**Density, effective electron mass, minimum direct gap and mean nearest-neighbour distance of crystals that contain lead**

The table lists the density, effective electron mass, minimum direct gap and mean nearest-neighbour distance of 12 crystals that contain lead, calculated with r2SCAN+rVV10 in the unnamed code.

\begin{tabular}{lrrrr}
\hline
crystal & density (g/cm³) & electron mass (mₑ) & minimum direct gap (eV) & mean nearest-neighbour distance (Å) \\
\hline
PbSb2O6 (R3) & 7.0 & 1.823 & 2.10 & 2.039 \\
ScPbPI2 (P-6m2) & 4.5 & 0.891 & 1.14 & 2.944 \\
NbPb2BiO6 (Amm2) & 8.2 & 0.561 & 2.11 & 2.065 \\
Sr2HfPbO6 (Fm-3m) & 7.6 & 0.342 & 3.34 & 2.229 \\
PbO (Pbcm) & 9.6 & 0.340 & 2.71 & 2.226 \\
SiPbP2 (R3m) & 4.7 & 0.326 & 1.30 & 2.341 \\
Cs2Pb2O3 (R-3m) & 6.6 & 0.322 & 1.48 & 2.456 \\
HgPbTe2 (P3m1) & 6.9 & 0.287 & 0.76 & 2.894 \\
PbZrO3 (cubic perovskite) & 8.1 & 0.284 & 2.84 & 2.246 \\
SnPbO3 (cubic perovskite) & 9.3 & 0.271 & 3.46 & 2.200 \\
Sr2ZrPbO6 (P4mm) & 6.5 & 0.252 & 1.87 & 2.200 \\
Cs2GePbI6 (Fm-3m) & 4.9 & 0.133 & 1.01 & 3.227 \\
\hline
\end{tabular}

A larger minimum direct gap is, as a rule, accompanied by a smaller mean nearest-neighbour distance. Sr2HfPbO6 and PbSb2O6 go against this tendency. The minimum direct gap of Sr2HfPbO6 is larger (3.34 eV against 2.10 eV), yet its mean nearest-neighbour distance is larger: 2.229 Å against 2.039 Å. Of all entries, Cs2GePbI6 has the largest mean nearest-neighbour distance (3.227 Å) and PbSb2O6 the smallest (2.039 Å).